**Volume per atom, shear modulus, Poisson's ratio and transverse speed of sound for a set of crystals that contain titanium**

The volume per atom, shear modulus, Poisson's ratio and transverse speed of sound of 7 crystals that contain titanium were computed with PET-OMat-S in UPET. The table collects the results.

<table>
<tr><th>crystal</th><th>structure</th><th>volume per atom (Å³)</th><th>shear modulus (GPa)</th><th>Poisson's ratio</th><th>transverse speed of sound (km/s)</th></tr>
<tr><td>Ti4AlCN4</td><td>R3m</td><td>9.59</td><td>146</td><td>0.26</td><td>5.419</td></tr>
<tr><td>HfTi5O6</td><td>P-6</td><td>10.87</td><td>142</td><td>0.23</td><td>4.667</td></tr>
<tr><td>Hf3Ti2CrN6</td><td>Pm</td><td>10.58</td><td>135</td><td>0.26</td><td>3.662</td></tr>
<tr><td>HfTiNbWN4</td><td>P2/m</td><td>10.68</td><td>113</td><td>0.33</td><td>3.222</td></tr>
<tr><td>Ba2TiSnO6</td><td>Fm-3m</td><td>13.90</td><td>89</td><td>0.24</td><td>3.733</td></tr>
<tr><td>Ti7NiSi8</td><td>Pm</td><td>14.62</td><td>72</td><td>0.28</td><td>4.047</td></tr>
<tr><td>TiNi4As2</td><td>P4_2/mnm</td><td>12.91</td><td>53</td><td>0.36</td><td>2.584</td></tr>
</table>

The highest Poisson's ratio in the table is that of TiNi4As2, 0.36. The lowest is that of HfTi5O6, 0.23. The transverse speed of sound tends to fall as the Poisson's ratio rises. An exception is Ti4AlCN4. Its Poisson's ratio is higher than that of Ba2TiSnO6 (0.26 against 0.24), but its transverse speed of sound is higher: 5.419 km/s against 3.733 km/s. Calculations of this kind do not establish that all these crystals can be made. Some of them exist only on paper.